### Computed effective electron mass and minimum direct gap for crystals that contain scandium

This table brings together 8 crystals that contain scandium and reports their effective electron mass and minimum direct gap, which we compute with mBJ in VASP. Before these calculations, the crystal structures had been relaxed with HSE06.

```
crystal,electron mass (mₑ),minimum direct gap (eV)
LiScO2 (R-3m),1.7,6.22
LuScAs2O8 (I-4m2),0.9,5.19
LuScTa2O8 (I-4m2),1.6,5.03
LaY2Sc3O9 (Cm),1.4,4.64
LuScNb2O8 (I-4m2),1.3,4.49
ScAuO2 (R-3m),0.7,2.62
YSc2InN4 (P4mm),0.4,1.37
Sc2AlInN4 (P4mm),0.4,1.37
```

Of the crystals in the table, 3 contain lutetium. Their mean minimum direct gap is 4.90 eV, against 3.24 eV for the remainder. Crystals with a larger minimum direct gap tend to have a larger effective electron mass as well. Compare LuScAs2O8 with LaY2Sc3O9: the minimum direct gap of LuScAs2O8, 5.19 eV, exceeds that of LaY2Sc3O9, 4.64 eV, yet the effective electron mass of LuScAs2O8, 0.9 mₑ, is smaller than the 1.4 mₑ of LaY2Sc3O9.